This table covers 8 point defects in crystals that contain antimony. For each, it gives the change in volume per atom and distance to the site's neighbours, calculated with PET-OMAD-S in UPET.

| crystal | crystal structure | defect | change in volume (%) | mean distance to neighbours (Å) |
|---|---|---|---|---|
| B2SbAs | P-4m2 | Si-doped, cell of 32 atoms | -2.1 | 2.0449 |
| PdSb2 | Pa-3 | 6.25% Ge | -1.3 | 2.6282 |
| Ga5SbAs4 | R3m | Zn-doped, cell of 30 atoms | -0.3 | 2.4488 |
| BiSb3 | R3m | Sn-doped, cell of 28 atoms | -0.2 | 3.1016 |
| In7Sb3As4 | C2 | Sn-doped, cell of 28 atoms | 0.1 | 2.7662 |
| Ga5Sb4As | R3m | 6.25% Te | 0.4 | 2.7273 |
| GaInSb2 | Cm | 8.33% Te | 0.5 | 2.8228 |
| Ga3InSb4 | R3m | Sn-doped, cell of 32 atoms | 1.5 | 2.8215 |

A trend links the two properties. When the change in volume per atom is larger, the distance to the site's neighbours is usually larger as well. Compare Ga5Sb4As with 6.25% Te with Sn-doped BiSb3. The change in volume per atom of Ga5Sb4As with 6.25% Te is larger, at 0.4 % against -0.2 %. But its distance to the site's neighbours is smaller, at 2.7273 Å against 3.1016 Å. On average, the change in volume per atom is 0.7 % for the 3 crystals that contain indium. For the rest, it is -0.7 %.